The table below lists the lattice parameter b, lattice parameter c and transverse speed of sound of 8 crystals of space group Pnnm. All values were calculated with PBE in CP2K.

| crystal | b (Å) | c (Å) | transverse speed of sound (km/s) |
|---|---|---|---|
| RuP2 | 5.927 | 2.91 | 4.811 |
| FeS2 | 5.433 | 3.40 | 5.091 |
| RuSb2 | 6.790 | 3.26 | 3.007 |
| OsP2 | 5.925 | 2.95 | 4.159 |
| FeSe2 | 5.811 | 3.62 | 3.604 |
| OsSe2 | 6.029 | 3.83 | 3.020 |
| PtAs2 | 6.089 | 3.91 | 2.642 |
| RuAs2 | 6.259 | 3.01 | 3.615 |

The highest transverse speed of sound in the table belongs to FeS2 (5.091 km/s), and the lowest belongs to PtAs2 (2.642 km/s). In most cases, a higher transverse speed of sound goes together with a smaller lattice parameter b.

One exception: RuP2 has a higher transverse speed of sound than FeSe2 (4.811 km/s against 3.604 km/s), while the lattice parameter b of RuP2 is larger (5.927 Å against 5.811 Å). Another exception is RuAs2 compared with OsSe2. The transverse speed of sound of RuAs2 is higher, at 3.615 km/s versus 3.020 km/s, but its lattice parameter b (6.259 Å) is larger than that of OsSe2 (6.029 Å).